### A survey of point defects in crystals that contain indium by calculated distance to the site's neighbours and change in volume per atom

For 14 point defects in crystals that contain indium, the distance to the site's neighbours and change in volume per atom listed here were calculated with PET-OMAD-S+D3(BJ), using UPET 0.3.1.

```
crystal      crystal structure                      defect  mean distance to neighbours (Å)  change in volume (%)
InN                   wurtzite                     6.25% S                             2.49                 3.069
YScInN3                   I4mm                     16.7% O                             2.33                 0.469
GaInO3                     R-3                      25% Si                             1.84                -1.340
Al2GaInP4                P-4m2                      25% Bi                             2.66                11.306
AlIn6As5P2                  Cm                    8.33% Pb                             2.69                 0.964
In3SbP2                   C222                    12.5% Si                             2.54                 0.605
Sc2Al2In3N7                R3m                     4.76% O                             2.26                 0.198
AlIn5As2N4                  Cm  Sn-doped, cell of 36 atoms                             2.18                -0.035
Sc2AlInN4                 P2/m  Sn-doped, cell of 32 atoms                             2.18                -0.284
ZnIn2O4                 spinel                      25% Ge                             2.00                -2.633
GaIn3AsP3                   Cm  Cd-doped, cell of 32 atoms                             2.50                -0.128
InCuSe2                  I-42d  Zn-doped, cell of 40 atoms                             2.43                 0.827
InAs               zinc blende  Ga-doped, cell of 32 atoms                             2.46                -1.365
Ga5InSb4As2               P3m1  Si-doped, cell of 36 atoms                             2.43                -0.355
```

In general, a larger change in volume per atom goes together with a larger distance to the site's neighbours, though not in every case. One exception is Sn-doped AlIn5As2N4: its change in volume per atom is larger than that of Ga-doped InAs (-0.035 % against -1.365 %), yet its distance to the site's neighbours, 2.18 Å, is smaller than that of Ga-doped InAs, 2.46 Å. The 4 crystals that contain phosphorus have a mean distance to the site's neighbours of 2.60 Å, the others one of 2.26 Å.